**Electron affinity, ionisation energy and minimum direct gap for a set of films with (10-10) faces**

Below are electron affinity, ionisation energy and minimum direct gap for 15 films with (10-10) faces. These are calculated values, obtained with r2SCAN in the unnamed plane-wave code. Relaxation of the structures was done earlier with PBEsol, not with the method used here.

| crystal | crystal structure | film | electron affinity (eV) | ionisation energy (eV) | minimum direct gap (eV) |
|---|---|---|---|---|---|
| Cs5RbCl6(10-10) | P-3m1 | 12.6 Å | 1.61 | 5.63 | 4.1 |
| MgO(10-10) | – | 12 Å, Mg at the surface | 1.76 | 5.48 | 3.7 |
| Mg3ZnO4(10-10) | – | 12 Å, Zn at the surface | 3.25 | 5.91 | 3.2 |
| WTeO6(10-10) | R-3 | 5.9 Å | 6.54 | 8.92 | 2.4 |
| AlGa4N5(10-10) | – | 14 Å, Al at the surface | 3.43 | 5.64 | 2.3 |
| Ga4BN5(10-10) | – | 14 Å, B at the surface | 3.83 | 6.09 | 2.3 |
| GaN(10-10) | wurtzite | 13.8 Å | 3.87 | 5.89 | 2.0 |
| AlGa3In2N6(10-10) | P31m | 14.8 Å | 3.97 | 5.59 | 1.6 |
| CdSe(10-10) | wurtzite | 11.2 Å | 4.33 | 5.93 | 1.6 |
| CdTe(10-10) | P3_121 | 17.0 Å | 3.89 | 5.03 | 1.1 |
| Ga4InN5(10-10) | – | 14 Å, In at the surface | 4.03 | 4.85 | 0.8 |
| Hf3As2S3(10-10) | P-62m | 6.2 Å | 3.43 | 3.60 | 0.4 |
| Pb2SeS(10-10) | R-3m | 6.1 Å | 4.15 | 4.38 | 0.4 |
| Sn3Te2Se(10-10) | P-3m1 | 15.1 Å | 4.05 | 4.27 | 0.2 |
| Sn3Te2S(10-10) | P-3m1 | 15.0 Å | 4.10 | 4.26 | 0.2 |

The ionisation energy is 5.91 eV for Mg3ZnO4(10-10) and 5.93 eV for CdSe(10-10), almost equal. The minimum direct gap, however, is 3.2 eV and 1.6 eV. A higher ionisation energy tends to go with a larger minimum direct gap. This is a tendency, not a strict rule. Compare CdSe(10-10) with MgO(10-10). The ionisation energy is 5.93 eV for CdSe(10-10) and 5.48 eV for MgO(10-10). The minimum direct gap is 1.6 eV for CdSe(10-10) and 3.7 eV for MgO(10-10), so CdSe(10-10) has the smaller minimum direct gap despite its higher ionisation energy. Mean minimum direct gap: 0.3 eV for the 3 crystals that contain sulfur, 2.1 eV for the rest.